## On the effective hole mass and band gap of crystals that contain tin

The table below lists the effective hole mass and band gap of 19 crystals that contain tin, as they were calculated with r2SCAN+rVV10 in VASP 6.6.1.

| crystal | hole mass (mₑ) | band gap (eV) |
|---|---|---|
| Sn3O4 (P2_1/c) | 2.46 | 2.041 |
| SnPbF4 (P4/nmm) | 2.31 | 3.615 |
| HfGeSn2O8 (Pmm2) | 1.73 | 1.510 |
| BaSn3O4 (Cm) | 1.35 | 0.991 |
| Sn3PbO4 (Cm) | 0.89 | 1.625 |
| GeSnSeS (Pc) | 0.83 | 1.026 |
| Sn8TeO7 (Cm) | 0.82 | 1.106 |
| SnPS3 (Pc) | 0.73 | 2.137 |
| Sn2SeS3 (Pm) | 0.70 | 1.323 |
| PtSn3SeS7 (P3m1) | 0.59 | 0.919 |
| MgSn5S6 (P4mm) | 0.58 | 0.360 |
| Sn2SeS (Pmc2_1) | 0.54 | 0.738 |
| SnSe2 (Ibam) | 0.52 | 1.541 |
| CdSnS2 (R3m) | 0.49 | 0.733 |
| TiSn2Se4S2 (P-3m1) | 0.48 | 0.319 |
| Sn4Se3S (Pm) | 0.34 | 0.832 |
| GeSnS2 (P4mm) | 0.30 | 0.333 |
| Si11Sn (C2) | 0.21 | 0.653 |
| Ge4SnTe4Se (R3m) | 0.17 | 0.586 |

As a tendency, the band gap increased along with the effective hole mass across the table. This did not hold for BaSn3O4 and SnSe2. The effective hole mass of BaSn3O4 was larger (1.35 mₑ against 0.52 mₑ), while its band gap was smaller (0.991 eV against 1.541 eV).